### Results for films that contain tin: work function and density of states near the Fermi level

The following table contains calculated work function and density of states near the Fermi level for 13 films that contain tin. The calculations were done with HSE06 in the unnamed code. I took the geometries from a prior relaxation with r2SCAN.

```
crystal        crystal structure    film  work function (eV)  DOS within 0.2 eV of the Fermi level (states/eV per atom)
RuSn2(100)                I4/mcm   6.4 Å                 3.9                                                        0.2
AuSnSb(001)                P2_13  10.0 Å                 4.4                                                        0.3
Cu3Sn(001)                  Pmmn  14.3 Å                 4.5                                                        0.3
Cu2SnTe3(100)               Imm2   8.6 Å                 5.3                                                        0.3
AgSnBi(10-11)               R-3m  11.5 Å                 4.4                                                        0.3
TaSn2(101)                I4/mcm   8.6 Å                 4.3                                                        0.4
CaRu4Sn6(001)              I-42m   9.8 Å                 4.7                                                        0.4
InSnBi(100)                 I4mm   3.6 Å                 4.0                                                        0.5
ZrHfSn(10-10)              P-62m  13.3 Å                 3.8                                                        0.5
Nb4Sn3(101)               I4/mmm  10.6 Å                 3.6                                                        0.5
Cu2Sn3(0001)            P6_3/mmc   6.3 Å                 4.0                                                        0.5
La2Ni2Sn(100)             P4/mbm   3.7 Å                 2.3                                                        0.7
Ti3Sn(10-11)            P6_3/mmc   3.4 Å                 3.8                                                        0.9
```

The smallest work function in this set is that of La2Ni2Sn(100) (2.3 eV), and the largest is that of Cu2SnTe3(100) (5.3 eV). As a rule, though with some exceptions, I find a lower density of states near the Fermi level for crystals whose work function is larger. The tendency does not hold for CaRu4Sn6(001) and RuSn2(100). The work function of CaRu4Sn6(001) is larger (4.7 eV, against 3.9 eV for RuSn2(100)). Its density of states near the Fermi level is higher (0.4 states/eV per atom, against 0.2 states/eV per atom). The mean work function is 4.6 eV among the 3 crystals that contain copper and 3.9 eV among the others.